The values in the following table, the density, volume per atom and formation energy of 12 crystals that contain germanium, were obtained from PBEsol calculations in SIESTA 5.4.2. The mean atomic mass listed here follows from the formula and is not an outcome of the calculations.

| crystal | structure | density (g/cm³) | volume per atom (Å³) | formation energy (eV/atom) | mean atomic mass (u) |
|---|---|---|---|---|---|
| SiGe | Pmma | 3.86 | 21.66 | 0.014 | 50.36 |
| Si9Ge2C | P3m1 | 2.98 | 19.07 | 0.187 | 34.17 |
| Ge2Pb9C | P3m1 | 8.08 | 34.62 | 0.624 | 168.51 |
| TaNi3Si3Ge | Pm | 8.05 | 13.25 | -0.335 | 64.24 |
| Hf2SiGeO8 | Imm2 | 7.61 | 10.65 | -2.793 | 48.81 |
| Ni4Si3Ge3 | P-6m2 | 6.49 | 13.74 | -0.302 | 53.69 |
| SiGe2PbO8 | P2 | 6.97 | 10.10 | -1.642 | 42.38 |
| Ni2PdPtSiGe3 | Pm | 9.60 | 14.37 | -0.433 | 83.11 |
| Zr4GeP7 | Pm | 5.46 | 16.59 | -1.066 | 54.53 |
| Pt4Si3Ge3 | P-6m2 | 10.63 | 16.91 | -0.396 | 108.25 |
| Ga2GeTe4 | I-4m2 | 6.38 | 26.86 | -0.086 | 103.21 |
| Ge3Sn | P-3m1 | 5.31 | 26.32 | 0.050 | 84.15 |

On the whole, the formation energy is higher where the volume per atom is larger, although the rule is not strict. Zr4GeP7 and TaNi3Si3Ge provide a counterexample. The volume per atom of Zr4GeP7 is larger (16.59 Å³ against 13.25 Å³), but the formation energy of Zr4GeP7 is lower (-1.066 eV/atom against -0.335 eV/atom). Ga2GeTe4 and Si9Ge2C likewise break the trend: Ga2GeTe4 has the larger volume per atom (26.86 Å³ against 19.07 Å³), yet its formation energy of -0.086 eV/atom is lower than the 0.187 eV/atom found for Si9Ge2C. Of the crystals in the table, Ge2Pb9C has the highest formation energy, at 0.624 eV/atom, while Hf2SiGeO8 has the lowest, at -2.793 eV/atom. The calculations treat all candidates alike, but they do not show whether each can be made, and some of these crystals are purely hypothetical.